**Films that contain sulfur: band gap and ionisation energy**

Calculations with PW91 in SIESTA gave the band gap and ionisation energy listed here. The table holds 9 films that contain sulfur. The atomic positions and cells were first relaxed with PBE.

```json
[
  {"crystal": "Cd5Te2Se2S(11-20)", "crystal structure": "R3m", "film": "6.7 Å", "band gap (eV)": 1.59, "ionisation energy (eV)": 5.577},
  {"crystal": "MgZn2SeS2(11-20)", "crystal structure": "P3m1", "film": "4.0 Å", "band gap (eV)": 3.13, "ionisation energy (eV)": 6.070},
  {"crystal": "TiTl2As2S6(10-10)", "crystal structure": "P-3", "film": "5.7 Å", "band gap (eV)": 0.92, "ionisation energy (eV)": 4.816},
  {"crystal": "Sn4PbTe2S3(11-20)", "crystal structure": "R3m", "film": "8.6 Å", "band gap (eV)": 0.97, "ionisation energy (eV)": 4.489},
  {"crystal": "GaCuS2(100)", "crystal structure": "Pmn2_1", "film": "3.8 Å", "band gap (eV)": 1.33, "ionisation energy (eV)": 5.295},
  {"crystal": "Zn5SeS4(11-20)", "crystal structure": "R3m", "film": "3.9 Å", "band gap (eV)": 3.18, "ionisation energy (eV)": 6.217},
  {"crystal": "SrCaTeS(11-20)", "crystal structure": "R3m", "film": "4.4 Å", "band gap (eV)": 2.89, "ionisation energy (eV)": 4.522},
  {"crystal": "CaMg2Sn2S5(100)", "crystal structure": "I4/mmm", "film": "4.0 Å", "band gap (eV)": 2.19, "ionisation energy (eV)": 4.994},
  {"crystal": "Hf3As2S3(10-10)", "crystal structure": "P-62m", "film": "6.2 Å", "band gap (eV)": 0.15, "ionisation energy (eV)": 3.399}
]
```

The highest ionisation energy in the table belongs to Zn5SeS4(11-20). The lowest belongs to Hf3As2S3(10-10). Crystals with a larger band gap mostly have a higher ionisation energy as well. SrCaTeS(11-20) and GaCuS2(100) are one exception. The band gap of SrCaTeS(11-20) is larger (2.89 eV against 1.33 eV). But its ionisation energy is lower (4.522 eV against 5.295 eV). Consider the 3 crystals that contain selenium. On average their ionisation energy is 5.955 eV. The remaining crystals average 4.586 eV.